# Densities of states near the Fermi level for crystals that contain aluminium: calculated values

The table below gives the densities of states near the Fermi level of 8 crystals that contain aluminium, as calculated with r2SCAN+rVV10 in VASP. The calculations were done on structures that had previously been relaxed with PBE. The column with the mean atomic mass is given by the formula alone and is not a calculated result.

```
crystal            mean atomic mass (u)  DOS within 0.2 eV of the Fermi level (states/eV per atom)
AlCoPt (P3m1)                     93.67                                                      0.792
TiAl4 (C2/m)                      31.16                                                      0.441
MnAlNi (P6_3/mmc)                 46.87                                                      0.434
AlCuPt (P3m1)                     95.20                                                      0.424
AlPtW6 (Pm-3)                    165.64                                                      0.390
Al4SnC2 (R3m)                     35.81                                                      0.224
Al2AsN (R3m)                      35.72                                                      0.128
TaNbAl6 (C2/m)                    54.47                                                      0.122
```

No clear relation between the mean atomic mass and the density of states near the Fermi level can be seen in this table.